Listed below are 11 single layers with their ionisation energy and minimum direct gap, all calculated with PBE in VASP.

| crystal | ionisation energy (eV) | minimum direct gap (eV) |
|---|---|---|
| P2Te2S | 4.5 | 0.80 |
| Sn2BrN | 5.4 | 0.77 |
| GaAuBr4 | 5.5 | 0.74 |
| Ge2Sb2S5 | 5.6 | 0.76 |
| ZnSnI4 | 5.6 | 1.76 |
| Bi4Te2Se3S | 5.7 | 1.11 |
| GeSnI4 | 5.8 | 2.35 |
| Zr3TeS5 | 5.9 | 1.24 |
| In3Se2S | 6.0 | 1.56 |
| ZnHgBr4 | 6.8 | 2.09 |
| LiGaBr4 | 7.0 | 2.16 |

Values of ionisation energy range from 4.5 eV for P2Te2S up to 7.0 eV for LiGaBr4. In general, a larger minimum direct gap goes with a higher ionisation energy in this table. P2Te2S and GaAuBr4 run against this tendency: P2Te2S has the larger minimum direct gap of the two (0.80 eV against 0.74 eV), yet its ionisation energy is lower (4.5 eV against 5.5 eV). The 3 crystals that contain tellurium have a mean ionisation energy of 5.4 eV, the others one of 6.0 eV.